The table below lists work function and density of states near the Fermi level for 8 films with (11-20) faces. All values were calculated with optB86b-vdW in VASP. The structures were not relaxed with the method used here. That step was done with PBE.

```
crystal          crystal structure   film  work function (eV)  DOS within 0.2 eV of the Fermi level (states/eV per atom)
CdSnTe2(11-20)                R-3m  6.7 Å                4.76                                                        0.3
CoCu(11-20)                WC type  5.0 Å                4.64                                                        1.2
Li2ZnSi3(11-20)               P3m1  8.1 Å                4.21                                                        0.3
MoP(11-20)                 WC type  8.1 Å                4.77                                                        0.9
CoNiAs2(11-20)               P-3m1  5.4 Å                5.05                                                        0.8
ScAlAs2(11-20)                R-3m  5.7 Å                4.29                                                        0.5
TiTaSi2(11-20)                R-3m  5.4 Å                4.62                                                        1.0
ZrAl(11-20)                WC type  7.7 Å                3.33                                                        0.8
```

The work function of CoNiAs2(11-20) is the largest here, 5.05 eV. The work function of ZrAl(11-20) is the smallest, 3.33 eV. In this set, the density of states near the Fermi level doesn't follow the work function in any clear direction. The work function hardly differs between CdSnTe2(11-20) and MoP(11-20) (4.76 eV and 4.77 eV). The density of states near the Fermi level does: 0.3 states/eV per atom for CdSnTe2(11-20), 0.9 states/eV per atom for MoP(11-20).